### Density, band gap, mean nearest-neighbour distance and formation energy of crystals of space group P2

We calculated the density, band gap, mean nearest-neighbour distance and formation energy of 8 crystals of space group P2 with PBE. The calculations used GPAW 26.7.0. The table gives the results.

| crystal | density (g/cm³) | band gap (eV) | mean nearest-neighbour distance (Å) | formation energy (eV/atom) |
|---|---|---|---|---|
| ZrSiGeO6 | 2.84 | 4.4 | 1.72 | -2.4834 |
| ZrHfGe2O8 | 5.96 | 3.3 | 1.94 | -2.4344 |
| SiGe2SnO8 | 5.94 | 1.8 | 1.86 | -1.7727 |
| Co2WMoO8 | 6.65 | 0.0 | 1.89 | -1.5985 |
| InCu3O2 | 5.78 | 0.0 | 1.95 | -0.3971 |
| SiSnSe4 | 4.26 | 1.0 | 2.39 | -0.2813 |
| InGeBiTe4 | 6.11 | 0.0 | 2.84 | -0.1239 |
| CuAu3Sn2Sb2 | 10.22 | 0.0 | 2.78 | -0.0909 |

Band gap and formation energy mostly run in opposite directions. A larger band gap usually comes with a lower formation energy. SiSnSe4 and Co2WMoO8 go against this trend. The band gap of SiSnSe4 is larger (1.0 eV against 0.0 eV). Yet its formation energy is higher: -0.2813 eV/atom against -1.5985 eV/atom. On average, the band gap is 2.4 eV for the 4 crystals that contain germanium. For the rest, it is 0.2 eV.

These calculations do not show whether all of these crystals can be made. Some exist only on paper.